### Calculated density and lattice parameter a for crystals with the cubic perovskite structure

Below, the density and lattice parameter a are listed for 16 crystals with the cubic perovskite structure. These values were obtained from calculations with r2SCAN in VASP.

| crystal | density (g/cm³) | a (Å) |
|---|---|---|
| NiNF3 | 4.1 | 3.74 |
| SrFeO3 | 5.9 | 3.77 |
| SrVO3 | 5.3 | 3.88 |
| BaTiO3 | 6.0 | 4.01 |
| SrNbO3 | 5.8 | 4.04 |
| KZnF3 | 4.0 | 4.05 |
| HfPbO3 | 10.3 | 4.12 |
| PbZrO3 | 8.0 | 4.16 |
| BaZrO3 | 6.1 | 4.21 |
| KCaF3 | 2.6 | 4.42 |
| ZrVOs3 | 13.4 | 4.46 |
| NiBTe3 | 5.9 | 5.04 |
| TlSnCl3 | 4.2 | 5.52 |
| TlHgBr3 | 6.3 | 5.53 |
| CsPbCl3 | 4.0 | 5.68 |
| CsPbBr3 | 4.6 | 5.95 |

The density ranges from 2.6 g/cm³ for KCaF3 to 13.4 g/cm³ for ZrVOs3. Within this table, the lattice parameter a gives no clear indication of the density. The mean density is 9.2 g/cm³ among the 3 crystals that contain zirconium and 5.3 g/cm³ among the others.